## Crystals of space group I4_1/amd that contain tin: lattice parameter a and density

For 9 crystals of space group I4_1/amd that contain tin, the table gives the lattice parameter a and density obtained from PBEsol calculations in GPAW 26.7.0. From the formula alone follows the mean atomic mass, which is therefore not a calculated quantity.

| crystal | mean atomic mass (u) | a (Å) | density (g/cm³) |
|---|---|---|---|
| Sn2P | 89.46 | 5.48 | 6.52 |
| AgAu2Sn2 | 147.85 | 5.07 | 11.26 |
| AgSn | 113.29 | 4.29 | 9.01 |
| Sn2N | 83.81 | 5.04 | 7.76 |
| Si2Sn | 58.29 | 4.09 | 3.97 |
| SnO2 | 50.24 | 4.00 | 6.10 |
| Sn | 118.71 | 5.81 | 7.39 |
| Ge2Sn | 87.99 | 4.22 | 5.48 |
| Li2AgSn2 | 71.83 | 4.55 | 5.81 |

Of all entries, Sn shows the largest lattice parameter a and SnO2 the smallest, with 5.81 Å and 4.00 Å respectively. The lattice parameter a and the mean atomic mass tend to rise together: crystals with a larger lattice parameter a mostly show a higher mean atomic mass. The tendency does not hold for Sn2N and AgSn. Of the two, Sn2N has the larger lattice parameter a (5.04 Å against 4.29 Å), while its mean atomic mass is lower: 83.81 u against 113.29 u. AgAu2Sn2 and Sn2N have nearly the same lattice parameter a (5.07 Å and 5.04 Å) but clearly different mean atomic masses: 147.85 u and 83.81 u.